**Density, band gap and mean nearest-neighbour distance for a set of crystals of space group Fm-3m that contain oxygen**

Using PBE in GPAW, we obtain the density, band gap and mean nearest-neighbour distance of 9 crystals of space group Fm-3m that contain oxygen. The table below lists the results.

```json
[
  {"crystal": "CaV2O6", "density (g/cm³)": 3.76, "band gap (eV)": 0.00, "mean nearest-neighbour distance (Å)": 1.959},
  {"crystal": "Sr2TiNbO6", "density (g/cm³)": 5.34, "band gap (eV)": 0.00, "mean nearest-neighbour distance (Å)": 2.162},
  {"crystal": "Sr2MnFeO6", "density (g/cm³)": 5.48, "band gap (eV)": 0.00, "mean nearest-neighbour distance (Å)": 2.094},
  {"crystal": "Sr2MnCoO6", "density (g/cm³)": 5.59, "band gap (eV)": 0.00, "mean nearest-neighbour distance (Å)": 2.084},
  {"crystal": "SrCaSn2O6", "density (g/cm³)": 5.64, "band gap (eV)": 1.30, "mean nearest-neighbour distance (Å)": 2.208},
  {"crystal": "K2TaNbO6", "density (g/cm³)": 5.71, "band gap (eV)": 1.79, "mean nearest-neighbour distance (Å)": 2.177},
  {"crystal": "CaPb2TeO6", "density (g/cm³)": 7.71, "band gap (eV)": 2.46, "mean nearest-neighbour distance (Å)": 2.168},
  {"crystal": "KHf2BiO6", "density (g/cm³)": 8.17, "band gap (eV)": 0.89, "mean nearest-neighbour distance (Å)": 2.245},
  {"crystal": "TaRuPb2O6", "density (g/cm³)": 10.05, "band gap (eV)": 0.00, "mean nearest-neighbour distance (Å)": 2.174}
]
```

In most cases, a crystal with a higher density also has a larger mean nearest-neighbour distance. Compared with Sr2TiNbO6, Sr2MnCoO6 has a higher density, 5.59 g/cm³ against 5.34 g/cm³, but a mean nearest-neighbour distance that is smaller, 2.084 Å against 2.162 Å. The mean nearest-neighbour distance ranges from 1.959 Å for CaV2O6 to 2.245 Å for KHf2BiO6.